## Calculated formation energy, density and mean nearest-neighbour distance of crystals of four elements

For 10 crystals of four elements, the formation energy, density and mean nearest-neighbour distance were computed with LDA using VASP, and the results are collected in the following table.

| crystal | structure | formation energy (eV/atom) | density (g/cm³) | mean nearest-neighbour distance (Å) |
|---|---|---|---|---|
| Sr4SiIBr3 | P-43m | −1.443 | 3.43 | 3.04 |
| WMoSi2Ge2 | Amm2 | −0.302 | 9.57 | 2.61 |
| AlIn2Sb2As | Imm2 | −0.147 | 5.37 | 2.60 |
| Ti2Pt2SiGe | P-4m2 | −0.953 | 9.75 | 2.52 |
| LuAlGa2S6 | R3 | −1.129 | 4.76 | 2.39 |
| ZrHfGe2O6 | P4/mmm | −2.432 | 6.41 | 2.18 |
| TiNbCN | P3m1 | −1.255 | 6.91 | 2.14 |
| Na4TaNb3O12 | Im-3m | −2.878 | 5.13 | 2.12 |
| Sr2ZnWO6 | P2_1/c | −2.855 | 7.16 | 2.04 |
| La2AlGaO6 | P4/mmm | −3.422 | 7.18 | 2.03 |

The smallest mean nearest-neighbour distance was calculated for La2AlGaO6, 2.03 Å, whereas Sr4SiIBr3 reaches the largest mean nearest-neighbour distance in the set, 3.04 Å. In general, the mean nearest-neighbour distance is larger where the formation energy is higher. This does not hold for Ti2Pt2SiGe compared with Sr4SiIBr3. With a higher formation energy, −0.953 eV/atom versus −1.443 eV/atom, Ti2Pt2SiGe nonetheless has a smaller mean nearest-neighbour distance, 2.52 Å versus 3.04 Å. Some of these crystals exist only on paper, and calculations of this kind do not indicate whether the others can be made.